For 9 films that contain tantalum, the mean nearest-neighbour distance, surface energy and density of states near the Fermi level were calculated with PBEsol in VASP. The values are collected in the following table.

| crystal | crystal structure | film | mean nearest-neighbour distance (Å) | surface energy (J/m²) | DOS within 0.2 eV of the Fermi level (states/eV per atom) |
|---|---|---|---|---|---|
| Ta3Nb2C5(010) | Immm | 6.7 Å | 2.150 | 1.8 | 0.33 |
| TaP4(001) | C2/c | 11.1 Å | 2.246 | 1.2 | 0.39 |
| Ta2VC3(110) | I4/mmm | 8.7 Å | 2.065 | 1.7 | 0.47 |
| TaAlCo2(110) | P4/mmm | 5.9 Å | 2.489 | 2.5 | 0.77 |
| TaNb2Ru9(0001) | P-3m1 | 20.0 Å | 2.668 | 2.6 | 1.08 |
| TaW(100) | C2/m | 6.4 Å | 2.659 | 3.9 | 1.18 |
| TaAg(001) | P4/nmm | 12.1 Å | 2.778 | 4.1 | 1.25 |
| TaNi2(001) | I4/mmm | 3.9 Å | 2.583 | 2.7 | 1.27 |
| Zr2Ta3(0001) | R-3m | 9.8 Å | 2.716 | 2.0 | 1.46 |

A crystal with a larger mean nearest-neighbour distance usually also has a higher density of states near the Fermi level, with some exceptions. The trend does not hold for TaNb2Ru9(0001) and TaNi2(001). Although the mean nearest-neighbour distance of TaNb2Ru9(0001) is larger, at 2.668 Å compared with 2.583 Å, its density of states near the Fermi level is lower: 1.08 states/eV per atom against 1.27 states/eV per atom. The mean nearest-neighbour distance ranges from 2.065 Å for Ta2VC3(110) to 2.778 Å for TaAg(001).